Calculated densities of states near the Fermi level of crystals of three elements

Below are the densities of states near the Fermi level of 9 crystals of three elements. They come from LDA calculations in Elk. All geometries had been optimized with r2SCAN before this work. Unlike the other columns, the mean atomic mass needs no calculation. The formula gives it.

```
crystal  structure  DOS within 0.2 eV of the Fermi level (states/eV per atom)  mean atomic mass (u)
Sc3CuO       Pm-3m                                                        1.1                 42.88
TiTaCu2      P-6m2                                                        1.0                 88.98
Sc3GaO       Pm-3m                                                        0.6                 44.12
Sc3InO       Pm-3m                                                        0.7                 53.14
CoNiSi4     P4/mmm                                                        0.2                 38.33
LiCd2P2     I4/mmm                                                        0.4                 58.74
Sc3AlO       Pm-3m                                                        0.7                 35.57
InBSb2         R3m                                                        0.2                 92.29
WMo3N2        Imm2                                                        0.5                 83.28
```

Consider Sc3AlO 0.7 states/eV per atom, Sc3GaO 0.6 states/eV per atom, Sc3InO 0.7 states/eV per atom. Here one element is replaced by the next one down its group. The density of states near the Fermi level rises at some steps and falls at others. The density of states near the Fermi level does not follow the mean atomic mass in any clear way here. The mean density of states near the Fermi level is 0.8 states/eV per atom among the 4 crystals that contain oxygen and 0.5 states/eV per atom among the remaining ones.